Calculated volume per atom and Debye temperature for crystals of three elements

This entry records volume per atom and Debye temperature of 10 crystals of three elements. The values were calculated with SevenNet-l3i5+D3(BJ), using SevenNet 0.13.0.

```
crystal          volume per atom (Å³)  elastic Debye temperature (K)
AlInO3 (R32)                    10.71                            582
BaZrO3 (I4/mcm)                 15.13                            449
ScIn3O6 (R32)                   12.71                            446
LiZnN (P2_1/c)                  10.86                            435
Zr2N2O (I4/mmm)                 18.06                            341
Ti2N2O (Cmc2_1)                 16.28                            340
ZrHf3O8 (C222)                  14.15                            332
Ga2AsP (P-4m2)                  21.38                            322
Na3ZrF8 (Cmcm)                  15.64                            297
Sr4SeS3 (Pm-3m)                 27.69                            286
```

At the top of the range in Debye temperature stood AlInO3 with 582 K, and at the bottom Sr4SeS3 with 286 K. A tendency showed between Debye temperature and volume per atom: as one rose, the other mostly fell. The comparison of BaZrO3 with LiZnN ran the other way. With 449 K against 435 K, BaZrO3 had the higher Debye temperature, yet its volume per atom of 15.13 Å³ was larger than the 10.86 Å³ of LiZnN. Crystals that contain oxygen, 6 in all, averaged 415 K in Debye temperature, against 335 K for the remaining ones.